For 12 point defects in crystals that contain gallium I ran PBE calculations in the unnamed plane-wave code. The table shows the resulting change in volume per atom and distance to the site's neighbours.

\begin{tabular}{lrrrr}
\hline
crystal & crystal structure & defect & change in volume (\%) & mean distance to neighbours (Å) \\
\hline
GaCuSeS & Cc & 25\% Cd, +0.75\% biaxial strain in the (001) plane & 5.36 & 2.598 \\
GaInCu2Te4 & I-4 & Pb-doped, cell of 32 atoms & 2.54 & 3.021 \\
AlGa7P6N2 & R3m & Si-doped, cell of 48 atoms & 2.27 & 2.516 \\
AlGa3P4 & Amm2 & Sn-doped, cell of 32 atoms & 1.96 & 2.570 \\
Ga6AsP5 & Cm & Sn-doped, cell of 36 atoms & 1.34 & 2.603 \\
Ga2SbAs & P-4m2 & Te-doped, cell of 32 atoms & 1.13 & 2.757 \\
GaN & wurtzite & Ta-doped, +0.75\% biaxial strain in the (0001) plane, cell of 36 atoms & 1.04 & 2.028 \\
Ga3As2P & P3m1 & Ge-doped, +0.5\% biaxial strain in the (0001) plane, cell of 24 atoms & 0.69 & 2.460 \\
Al2GaInO6 & R3 & 12.5\% Si & 0.21 & 1.855 \\
GaIn2SbAs2 & P3m1 & Si-doped, cell of 36 atoms & 0.13 & 2.546 \\
Ga4Sb2AsP & Pm & Si-doped, cell of 32 atoms & 0.12 & 2.428 \\
Ga7Sb6As & R3m & P-doped, cell of 42 atoms & -1.70 & 2.451 \\
\hline
\end{tabular}

I see a tendency for a larger distance to the site's neighbours to come with a larger change in volume per atom, with a few entries that don't follow it. It doesn't hold for every pair. For Te-doped Ga2SbAs I get a distance to the site's neighbours of 2.757 Å and a change in volume per atom of 1.13 %, for Si-doped AlGa7P6N2 a distance to the site's neighbours of 2.516 Å and a change in volume per atom of 2.27 %, so Te-doped Ga2SbAs has the larger distance to the site's neighbours but its change in volume per atom is smaller. Likewise, Si-doped GaIn2SbAs2 has a larger distance to the site's neighbours than Ta-doped GaN (2.546 Å compared with 2.028 Å), and still its change in volume per atom is smaller, at 0.13 % compared with 1.04 %. Pb-doped GaInCu2Te4 has the largest distance to the site's neighbours in the table at 3.021 Å, and Al2GaInO6 with 12.5% Si has the smallest distance to the site's neighbours at 1.855 Å. GaCuSeS with 25% Cd and Sn-doped AlGa3P4 are a good example that a similar distance to the site's neighbours doesn't mean a similar change in volume per atom. The distance to the site's neighbours values are 2.598 Å and 2.570 Å, the change in volume per atom values 5.36 % and 1.96 %.